### Band gaps of crystals of space group P4/mmm that contain oxygen

For 8 crystals of space group P4/mmm that contain oxygen I calculated the band gaps with revPBE, using GPAW, and collected the results below. Before these calculations, the structures had been relaxed with PBEsol. Mean atomic mass comes from the formula alone, not from the calculations.

```
crystal    band gap (eV)  mean atomic mass (u)
BaSrRh2O6            0.0                  52.7
Ba2TiPbO6            0.2                  62.6
CaTiAl2O6            0.4                  23.8
SrTiAl2O6            0.4                  28.5
BaTiAl2O6            0.4                  33.5
MgTiAl2O6            0.5                  22.2
BaZrAl2O6            1.8                  37.9
ZrHfPb2O6            2.5                  78.0
```

ZrHfPb2O6 has the largest band gap in the table at 2.5 eV, and BaSrRh2O6 the smallest at 0.0 eV. Band gap and mean atomic mass don't follow each other in any obvious way here. 5 of the crystals contain titanium. Their band gap averages 0.4 eV, while the others come to 1.4 eV.

One caveat: these calculations say nothing about whether every crystal here can be made, and some are known only on paper.